**Ionisation energy, surface energy relative to the bulk and H2, electron affinity and minimum direct gap in a set of films that contain silicon**

Listed below are 7 films that contain silicon together with their ionisation energy, surface energy relative to the bulk and H2, electron affinity and minimum direct gap, each obtained from an r2SCAN calculation in the unnamed plane-wave code.

| crystal | crystal structure | film | ionisation energy (eV) | surface energy against bulk and H2 (J/m²) | electron affinity (eV) | minimum direct gap (eV) |
|---|---|---|---|---|---|---|
| Si5C(100) | I-4m2 | 7.1 Å, H-capped | 4.209 | −0.355 | 3.84 | 0.37 |
| SiGe(110) | zinc blende | 17.8 Å, H-capped | 4.533 | 0.241 | 3.48 | 1.07 |
| Si2Sn(100) | Imma | 6.1 Å, H-capped | 4.742 | 0.149 | 3.60 | 1.14 |
| SiGe2Sn(100) | Pmn2_1 | 6.2 Å, H-capped | 4.816 | 0.288 | 3.18 | 1.64 |
| SiSn(010) | Cm | 4.2 Å, H-capped | 5.085 | 0.252 | 3.05 | 2.04 |
| Si3Sn(11-20) | P3m1 | 8.0 Å, H-capped | 4.892 | 0.108 | 3.15 | 2.15 |
| SiC(10-10) | P6_3mc | 10.7 Å, H-capped | 5.174 | −0.011 | 2.22 | 2.95 |

At 5.174 eV, the ionisation energy of SiC(10-10) exceeds that of every other entry, and at 4.209 eV, the ionisation energy of Si5C(100) is below all the rest. As a rule, though not without exceptions, the crystals with a larger minimum direct gap are also those with a higher ionisation energy. An exception is Si3Sn(11-20) compared with SiSn(010): although the minimum direct gap of Si3Sn(11-20) is larger (2.15 eV against 2.04 eV), its ionisation energy is lower (4.892 eV against 5.085 eV).